What follows are 13 films that contain nickel with their density of states near the Fermi level and work function. Every value comes from our own r2SCAN+rVV10 calculations in the unnamed code. The crystal structures were relaxed beforehand with r2SCAN, not with the method used for these values.

| crystal | crystal structure | film | DOS within 0.2 eV of the Fermi level (states/eV per atom) | work function (eV) |
|---|---|---|---|---|
| FeCo4Ni4(001) | I4/mmm | 5.2 Å | 0.99 | 4.72 |
| Ni3Ag2Sn2(010) | Cm | 4.0 Å | 0.86 | 4.47 |
| Y2Ni2Ge(100) | Immm | 4.1 Å | 0.74 | 3.31 |
| ThInNi(10-10) | P-62m | 12.5 Å | 0.68 | 3.18 |
| InNiPdSb(100) | Pmn2_1 | 5.5 Å | 0.56 | 4.33 |
| Ni3Sn3Bi(010) | Cm | 10.2 Å | 0.55 | 4.53 |
| LaNi2P2(100) | I4/mmm | 4.0 Å | 0.55 | 3.48 |
| NbAl5Ni2(100) | I4/mmm | 3.9 Å | 0.51 | 4.51 |
| GaNiPdAs(100) | Pmn2_1 | 7.0 Å | 0.48 | 4.83 |
| NiPdSiGe(001) | P2_1 | 11.1 Å | 0.44 | 4.61 |
| Al5Ni2PtRu2(110) | P4/mmm | 6.4 Å | 0.41 | 4.83 |
| NiPt3Si4(010) | P2_1/m | 7.1 Å | 0.34 | 4.83 |
| NiSi(001) | P2_13 | 13.4 Å | 0.31 | 4.80 |

No crystal in the table has a density of states near the Fermi level above that of FeCo4Ni4(001) (0.99 states/eV per atom) or below that of NiSi(001) (0.31 states/eV per atom). On the whole, the density of states near the Fermi level goes down as the work function goes up. Expect some exceptions. Take FeCo4Ni4(001) (work function 4.72 eV, density of states near the Fermi level 0.99 states/eV per atom) and LaNi2P2(100) (work function 3.48 eV, density of states near the Fermi level 0.55 states/eV per atom). The first has the larger work function, but its density of states near the Fermi level is higher, which goes against the trend. The mean density of states near the Fermi level is 0.36 states/eV per atom among the 3 crystals that contain silicon and 0.63 states/eV per atom among the rest.